# Calculated change in volume per atom and distance to the site's neighbours of platinum-doped crystals

Below are change in volume per atom and distance to the site's neighbours for 10 platinum-doped crystals, as obtained from calculations with r2SCAN in the unnamed plane-wave code.

```json
[
  {"crystal": "Hf3N4", "crystal structure": "I-43d", "defect": "Pt-doped, cell of 28 atoms", "change in volume (%)": 3.74, "mean distance to neighbours (Å)": 2.35},
  {"crystal": "Cu2ZnSnS4", "crystal structure": "I-42m", "defect": "Pt-doped, cell of 40 atoms", "change in volume (%)": 0.63, "mean distance to neighbours (Å)": 2.36},
  {"crystal": "Ge", "crystal structure": "diamond", "defect": "Pt-doped, cell of 32 atoms", "change in volume (%)": 0.04, "mean distance to neighbours (Å)": 2.41},
  {"crystal": "NiCu2", "crystal structure": "fluorite", "defect": "Pt-doped, cell of 24 atoms", "change in volume (%)": 2.41, "mean distance to neighbours (Å)": 2.47},
  {"crystal": "NiSi2", "crystal structure": "fluorite", "defect": "Pt-doped, cell of 48 atoms", "change in volume (%)": 0.31, "mean distance to neighbours (Å)": 2.57},
  {"crystal": "PdTe2", "crystal structure": "CdI2 type", "defect": "Pt-doped, cell of 27 atoms", "change in volume (%)": 0.34, "mean distance to neighbours (Å)": 2.70},
  {"crystal": "Pd", "crystal structure": "fcc", "defect": "Pt-doped, cell of 27 atoms", "change in volume (%)": 0.04, "mean distance to neighbours (Å)": 2.76},
  {"crystal": "Ir5Sn7", "crystal structure": "I4mm", "defect": "Pt-doped, cell of 36 atoms", "change in volume (%)": 0.41, "mean distance to neighbours (Å)": 2.81},
  {"crystal": "PbTe", "crystal structure": "rock salt", "defect": "Pt-doped, cell of 32 atoms", "change in volume (%)": -2.60, "mean distance to neighbours (Å)": 2.87},
  {"crystal": "TiAu", "crystal structure": "P4/nmm", "defect": "Pt-doped, cell of 32 atoms", "change in volume (%)": -0.31, "mean distance to neighbours (Å)": 2.97}
]
```

Crystals with a larger change in volume per atom tend to have a smaller distance to the site's neighbours. Pt-doped Ir5Sn7 and Pt-doped Ge do not follow this tendency. Pt-doped Ir5Sn7 has the larger change in volume per atom (0.41 % against 0.04 %), but its distance to the site's neighbours is larger (2.81 Å against 2.41 Å). The distance to the site's neighbours ranges from 2.35 Å for Pt-doped Hf3N4 to 2.97 Å for Pt-doped TiAu.